# Mean nearest-neighbour distance, formation energy and density of crystals that contain tungsten

We calculate the mean nearest-neighbour distance, formation energy and density of 13 crystals that contain tungsten with PBEsol, using the unnamed code, and collect the results below. The mean atomic mass does not come from the calculations. It follows directly from the formula.

```
crystal,structure,mean nearest-neighbour distance (Å),formation energy (eV/atom),mean atomic mass (u),density (g/cm³)
ReW3O12,Pmm2,1.825,-2.071,58.1,7.1
WSnO5,Amm2,1.897,-1.828,54.6,6.5
VWO4,Pmn2_1,1.926,-2.098,49.8,7.4
WMoN2,R3,2.159,-0.501,77.0,13.0
WMo2S9,P-3m1,2.309,-0.043,55.4,3.7
Ni2W,Cmcm,2.513,-0.113,100.4,13.9
Ga3W2,P4/m,2.554,0.213,115.4,12.8
ZrHf2WSi4,Pmm2,2.621,-0.396,93.0,9.3
Sr5W5Si6,Cm,2.629,0.202,95.4,6.9
Al2W,P6_222,2.642,-0.013,79.3,8.7
WMo2,Cmcm,2.716,-0.009,125.2,13.5
WMo,Pmm2,2.719,-0.006,139.9,15.0
Ti2Al5W,P4/mmm,2.740,-0.284,51.8,5.6
```

Ti2Al5W tops the table in mean nearest-neighbour distance with 2.740 Å. ReW3O12 sits at the bottom with 1.825 Å. The formation energy and the mean nearest-neighbour distance mostly increase together across the table. Ga3W2 and Ti2Al5W go the other way. Ga3W2 has the higher formation energy, 0.213 eV/atom against −0.284 eV/atom, and still its mean nearest-neighbour distance is smaller, 2.554 Å against 2.740 Å.